## Effective hole mass, effective electron mass and band gap of crystals of space group R3m

The effective hole mass, effective electron mass and band gap of 10 crystals of space group R3m were calculated with CP2K at the LDA level and are collected in the table. All structures were relaxed with r2SCAN before these calculations.

```
crystal	hole mass (mₑ)	electron mass (mₑ)	band gap (eV)
Ga5As4P	0.1	0.03	0.4
Ga7As5P2	0.1	0.04	0.5
Al3GaInP5	0.3	0.35	1.1
Al4As3P	0.3	0.36	1.4
Al7As6P	0.3	0.38	1.5
AlGa4P5	0.2	0.34	1.5
ScZnInO4	1.9	0.25	1.7
ZrTiPb2O6	0.6	1.31	2.6
Al5B2N7	0.9	0.38	3.0
ScAlMgO4	2.0	0.43	4.3
```

ZrTiPb2O6 has the largest effective electron mass in the table (1.31 mₑ), and Ga5As4P the smallest effective electron mass (0.03 mₑ). Crystals with a larger band gap tend to have a larger effective electron mass as well. Compare ScZnInO4 and Al4As3P: 1.7 eV against 1.4 eV for the band gap, but 0.25 mₑ against 0.36 mₑ for the effective electron mass, so the effective electron mass of ScZnInO4 is smaller despite its larger band gap. The 3 crystals that contain oxygen have a mean effective electron mass of 0.66 mₑ, against 0.27 mₑ for the rest.

These calculations say nothing about whether every crystal here can be made, and some are known only on paper.